Calculated values of the formation energy and band gap follow for 12 crystals of four elements. The method is PBE, and the program is Quantum ESPRESSO. Mean atomic masses are obtained from the formulas, independently of any calculation.

```
crystal      structure  formation energy (eV/atom)  band gap (eV)  mean atomic mass (u)
LaYSc2O6         P-3m1                      -3.489          3.263                  41.4
Rb4MoSe2S2        Cmm2                      -0.850          0.324                  73.3
Ga2In3As3N2        R3m                       0.074          0.000                  73.7
Ca2TiSnO6         I4/m                      -2.614          3.006                  34.3
Zn3AlGaO6           Pm                      -1.808          1.268                  35.3
LaTiSO6           P312                      -2.160          0.000                  35.0
Cs2BiSbO4           C2                      -1.406          2.297                  82.6
CaMn4Cu3O12       Im-3                      -1.504          0.000                  32.1
LaCuPCl            R3m                      -0.957          1.904                  67.2
TiTa2RuO8         P2/m                      -2.394          0.000                  53.2
TiTa6SiC4        P-6m2                      -0.523          0.000                 100.8
InFe2Co4Si        R-3m                      -0.130          0.000                  61.3
```

The highest formation energy belongs to Ga2In3As3N2 (0.074 eV/atom), the lowest formation energy to LaYSc2O6 (-3.489 eV/atom). In most cases, a crystal whose formation energy is higher also has a higher mean atomic mass. Compare CaMn4Cu3O12 with LaYSc2O6: the formation energy is -1.504 eV/atom and -3.489 eV/atom, so CaMn4Cu3O12 has the higher formation energy. The mean atomic mass of CaMn4Cu3O12 (32.1 u) is nevertheless lower than that of LaYSc2O6 (41.4 u). The 7 crystals that contain oxygen have a mean formation energy of -2.196 eV/atom. The others have a mean of -0.477 eV/atom. Calculations of this kind do not show whether all of these crystals can be made. Some of them exist only on paper.